# Table of distance to the site's neighbours and density of states near the Fermi level for point defects in crystals that contain nitrogen

Listed below are the distance to the site's neighbours and density of states near the Fermi level of 6 point defects in crystals that contain nitrogen. All values were obtained from PBEsol calculations in GPAW.

```
crystal     crystal structure                                            defect  mean distance to neighbours (Å)  DOS within 0.4 eV of the Fermi level (states/eV per atom)
ZrTiN2                 P4/mmm                                            25% Hf                           2.1864                                                        0.4
MoN                  P6_3/mmc                                            25% Mn                           2.0795                                                        0.5
Ta2Nb3N5                P-6m2                                             20% C                           2.2132                                                        0.3
Ti4Nb2C3N3                 Pm                                             25% W                           2.1554                                                        0.4
CdGeN2                   P3m1                                             25% C                           1.8885                                                        0.2
ZrN                      Cmcm  25% C, −1.5% biaxial strain in the (11-20) plane                           2.2664                                                        0.3
```

No clear relation between the density of states near the Fermi level and the distance to the site's neighbours is apparent in this table. Among the listed crystals, the density of states near the Fermi level is highest for MoN with 25% Mn (0.5 states/eV per atom) and lowest for CdGeN2 with 25% C (0.2 states/eV per atom).